Minimum optical phonon frequency and maximum zone-centre phonon frequency without LO shift in a set of crystals of space group R-3m

I used UPET with PET-OMAD-S to calculate the minimum optical phonon frequency and maximum zone-centre phonon frequency without LO shift of 9 crystals of space group R-3m, and the table lists the results. The column of mean atomic masses is derived from the formulas alone.

| crystal | min. optical phonon at Γ (cm⁻¹) | mean atomic mass (u) | max. phonon at Γ, no LO shift (cm⁻¹) |
|---|---|---|---|
| Al2SbP | 108.27 | 51.7 | 310 |
| B13C2 | 362.47 | 11.0 | 1532 |
| Si3Ge | -75.33 | 39.2 | 525 |
| Ti4VC5 | 139.79 | 30.2 | 706 |
| CdPbTe2 | 56.29 | 143.7 | 123 |
| LiInO2 | 122.71 | 38.4 | 470 |
| LaAuO2 | 96.42 | 92.0 | 615 |
| AlGa | 95.82 | 48.4 | 248 |
| Sc8AlBN10 | -512.95 | 26.9 | 687 |

The table shows a general trend of lower maximum zone-centre phonon frequencies without LO shift in crystals with higher mean atomic masses. The tendency does not hold for LaAuO2 and LiInO2. The mean atomic mass is 92.0 u for LaAuO2 and 38.4 u for LiInO2, so it is higher for LaAuO2, whereas the maximum zone-centre phonon frequency without LO shift of LaAuO2 (615 cm⁻¹) is higher than that of LiInO2 (470 cm⁻¹). Of the crystals in the table, B13C2 has the highest maximum zone-centre phonon frequency without LO shift (1532 cm⁻¹) and CdPbTe2 the lowest (123 cm⁻¹). Where the table gives a phonon frequency with a minus sign, the frequency is in fact imaginary. Such a mode means that the crystal is not stable in the form I computed.